We calculated the surface energy, mean nearest-neighbour distance and work function of 13 films with (0001) faces with PBEsol, running the calculations in the unnamed plane-wave code. The table gathers the results.

| crystal | crystal structure | film | surface energy (J/m²) | mean nearest-neighbour distance (Å) | work function (eV) |
|---|---|---|---|---|---|
| ThCd3(0001) | P6_3/mmc | 9.8 Å | 1.054 | 3.031 | 3.6 |
| Te(0001) | P3_221 | 8.0 Å | 0.745 | 2.881 | 5.0 |
| HfSn2(0001) | P6_222 | 5.1 Å | 1.245 | 2.872 | 3.9 |
| EuCd2As2(0001) | P-3m1 | 14.2 Å | 0.538 | 2.735 | 3.4 |
| MoSiSn(0001) | P3_212 | 11.7 Å | 1.424 | 2.583 | 4.3 |
| Ga3Pt2(0001) | P-3m1 | 15.8 Å | 1.252 | 2.554 | 4.5 |
| Cu(0001) | hcp | 6.2 Å | 1.673 | 2.502 | 4.9 |
| WSiGe(0001) | P3_212 | 8.9 Å | 1.791 | 2.499 | 4.4 |
| MnFe2Ni9(0001) | P-3m1 | 18.2 Å | 2.444 | 2.449 | 5.2 |
| LiFe6Ge4(0001) | R-3m | 12.7 Å | 1.744 | 2.429 | 4.9 |
| Pt2Si3(0001) | P6_3/mmc | 6.0 Å | 1.371 | 2.400 | 4.3 |
| AlGa8Ni6(0001) | R-3 | 9.7 Å | 1.604 | 2.399 | 4.4 |
| TiNiO3(0001) | R-3 | 13.6 Å | 1.523 | 1.882 | 6.7 |

Scanning the surface energy column, you will find the largest value for MnFe2Ni9(0001), at 2.444 J/m², and the smallest for EuCd2As2(0001), at 0.538 J/m². Sort the rows by surface energy and the mean nearest-neighbour distance mostly drops as you go, so a higher surface energy usually means a smaller mean nearest-neighbour distance. Not every pair follows this rule. Cu(0001) has a higher surface energy than Pt2Si3(0001) (1.673 J/m² against 1.371 J/m²), yet its mean nearest-neighbour distance is larger: 2.502 Å against 2.400 Å. Judging by surface energy alone, you might expect the trend to hold for WSiGe(0001) and TiNiO3(0001), since WSiGe(0001) has the higher surface energy (1.791 J/m² against 1.523 J/m²). It does not hold here either: the mean nearest-neighbour distance of WSiGe(0001), 2.499 Å, is larger than the 1.882 Å found for TiNiO3(0001).